**Calculated maximum zone-centre phonon frequency without LO shift and elastic constant C44 of crystals of four elements**

Below are 11 crystals of four elements with their maximum zone-centre phonon frequency without LO shift and elastic constant C44. The values come from calculations with MACE-MPA-0, run in MACE 0.3.16. These calculations do not show whether all of these crystals can be made. Some exist only on paper.

```
crystal     structure  max. phonon at Γ, no LO shift (cm⁻¹)  C44 (GPa)
LaInRh2Sn        I4mm                                202.26         12
GaIn4As4P       I-4m2                                304.54         34
SrZrPd4Si4       P4mm                                357.07         38
Cs2SiSnO4       P-3m1                                378.72         29
TiNb4VN6         P3m1                                519.57        154
ZrTiMo4N6        P3m1                                574.44        147
Y2ScInO6           R3                                577.21         64
TiAlMoC        P6_3mc                                597.95        111
Nb4WC2N3        P-6m2                                603.03        113
Sr2RuPbO6      P4/mmm                                725.10         51
Ca2HgB2O6        R-3m                               1177.37          3
```

The largest value of the maximum zone-centre phonon frequency without LO shift is 1177.37 cm⁻¹, for Ca2HgB2O6. The smallest is 202.26 cm⁻¹, for LaInRh2Sn. No clear tendency connects the maximum zone-centre phonon frequency without LO shift with the elastic constant C44 in these crystals. Mean maximum zone-centre phonon frequency without LO shift of the 4 crystals that contain oxygen: 714.60 cm⁻¹. Mean maximum zone-centre phonon frequency without LO shift of the others: 451.27 cm⁻¹. The maximum zone-centre phonon frequency without LO shift of ZrTiMo4N6 is 574.44 cm⁻¹, that of Y2ScInO6 is 577.21 cm⁻¹. These are almost equal. The elastic constant C44, however, is 147 GPa for ZrTiMo4N6 and 64 GPa for Y2ScInO6.